The table lists the heat capacity at 300 K, elastic constant C13 and elastic constant C33 of 11 crystals of three elements, all calculated with PET-OMAD-S in UPET 0.3.1.

| crystal | structure | isobaric heat capacity at 300 K (J/(K·mol of atoms)) | C13 (GPa) | C33 (GPa) |
|---|---|---|---|---|
| In2AsP | P-4m2 | 23.29 | 47.06 | 83.2 |
| ZrFe2Si2 | I4/mmm | 21.42 | 146.34 | 277.0 |
| TaW2Mo | P4/mmm | 23.84 | 188.85 | 396.0 |
| ZrSiO4 | I4_1/amd | 16.91 | 144.32 | 448.8 |
| SrCuO2 | P4/mmm | 22.13 | 47.67 | 168.9 |
| Al2GaP3 | P3m1 | 21.16 | 43.44 | 156.8 |
| ZnCd2Se3 | I-4m2 | 24.04 | 47.57 | 71.4 |
| ZrPd2Si2 | I4/mmm | 22.79 | 137.89 | 278.0 |
| InBP2 | P-4m2 | 20.13 | 64.97 | 191.4 |
| ZrHfC2 | P4/mmm | 19.23 | 85.54 | 500.3 |
| LiBiSe2 | R-3m | 24.96 | 23.70 | 54.4 |

Of all entries, LiBiSe2 has the highest heat capacity at 300 K, 24.96 J/(K·mol of atoms), and ZrSiO4 the lowest, 16.91 J/(K·mol of atoms). Crystals with a higher elastic constant C33 mostly have a lower heat capacity at 300 K. TaW2Mo and Al2GaP3 go against this tendency. TaW2Mo has the higher elastic constant C33 (396.0 GPa against 156.8 GPa), yet its heat capacity at 300 K, 23.84 J/(K·mol of atoms), is higher than that of Al2GaP3, 21.16 J/(K·mol of atoms). Among the 4 crystals that contain zirconium, the heat capacity at 300 K averages 20.09 J/(K·mol of atoms). Outside this group the average is 22.79 J/(K·mol of atoms).